### Calculated work function, density of states near the Fermi level and surface energy of films with (100) faces

Each row is one of 17 films with (100) faces, and the columns give its work function, density of states near the Fermi level and surface energy as calculated with PBEsol using GPAW.

```
crystal       crystal structure    film  work function (eV)  DOS within 0.2 eV of the Fermi level (states/eV per atom)  surface energy (J/m²)
TiMo(100)                  Cmmm   7.8 Å                 3.7                                                      1.220                  2.675
NbVS4(100)                 Cmmm   4.1 Å                 5.4                                                      0.877                  0.887
Al5Ni2(100)                C2/m   4.4 Å                 4.4                                                      0.579                  1.305
RuB2(100)                  Pmmn   4.3 Å                 5.0                                                      0.454                  3.088
Nb3B2(100)               P4/mbm   9.2 Å                 4.0                                                      0.511                  3.491
CoPdGe2(100)             Pmn2_1   6.8 Å                 4.6                                                      0.577                  1.651
WGeSn(100)                 C2/m  17.3 Å                 4.4                                                      0.588                  1.336
HfNbO4(100)               I-4m2   7.9 Å                 3.0                                                      0.396                  0.856
NbS2(100)                rutile   9.0 Å                 5.5                                                      0.886                  0.604
HfMoN2(100)                Pnnm  10.1 Å                 4.1                                                      0.647                  2.344
VWMoSi6(100)               Fmm2   6.7 Å                 4.3                                                      0.872                  2.410
CoNiB2(100)              Pmn2_1   5.9 Å                 5.3                                                      0.613                  3.157
Ni4SiGe(100)             Pmn2_1   3.7 Å                 4.8                                                      0.960                  2.010
Pt2Si(100)               I4/mmm   9.8 Å                 5.3                                                      0.420                  1.799
WP(100)                    Pnma   5.7 Å                 5.1                                                      0.537                  2.501
PtGe2(100)                 Pnnm   5.8 Å                 4.6                                                      0.612                  1.676
TiO(100)                   C2/m  12.3 Å                 3.2                                                      0.613                  2.270
```

The highest density of states near the Fermi level in the table belongs to TiMo(100) (1.220 states/eV per atom), the lowest to HfNbO4(100) (0.396 states/eV per atom). The work function does not follow the density of states near the Fermi level in any clear way here. Averaged over the 3 crystals that contain molybdenum, the density of states near the Fermi level is 0.913 states/eV per atom. The remaining crystals average 0.616 states/eV per atom. A similar density of states near the Fermi level does not mean a similar work function. NbVS4(100) and VWMoSi6(100) have a density of states near the Fermi level of 0.877 states/eV per atom and 0.872 states/eV per atom, but a work function of 5.4 eV and 4.3 eV.